The values in the table below are the Debye temperature, density, elastic constant C12 and Poisson's ratio of 13 crystals of space group P3m1, calculated with PET-OMAD-S using UPET 0.3.1.

```
crystal,elastic Debye temperature (K),density (g/cm³),C12 (GPa),Poisson's ratio
Si3Ge,469.20,3.16,55,0.256
Ga6SbAs2P3,318.72,4.87,47,0.271
GaBSb2,288.36,5.92,43,0.276
Y3Sc2InAs6,314.88,5.72,46,0.279
AlIn2Sb3,220.15,5.27,29,0.279
Al2GaSb2P,296.16,4.28,38,0.280
TaNbC2,534.67,11.25,176,0.285
Ga2InN3,484.95,6.44,101,0.295
AlIn3Sb3P,219.08,5.18,35,0.298
Zn4Te2SeS,249.63,5.36,41,0.303
GaInSbP,233.58,5.22,41,0.313
Zn2CdS3,295.11,4.48,48,0.329
Cd3Te2Se,164.95,5.78,34,0.353
```

TaNbC2 comes out with the highest Debye temperature in the table (534.67 K), and Cd3Te2Se with the lowest Debye temperature (164.95 K). The elastic constant C12 follows the Debye temperature fairly well, in the sense that crystals whose Debye temperature is higher mostly have a higher elastic constant C12 too. An example that does not follow the pattern is Y3Sc2InAs6, whose Debye temperature of 314.88 K exceeds the 295.11 K of Zn2CdS3, while the elastic constant C12 of Y3Sc2InAs6 (46 GPa) is lower than that of Zn2CdS3 (48 GPa). Al2GaSb2P is likewise out of line when set next to GaBSb2. It has the higher Debye temperature of the two (296.16 K, against 288.36 K for GaBSb2), while its elastic constant C12 of 38 GPa is lower than the 43 GPa found for GaBSb2.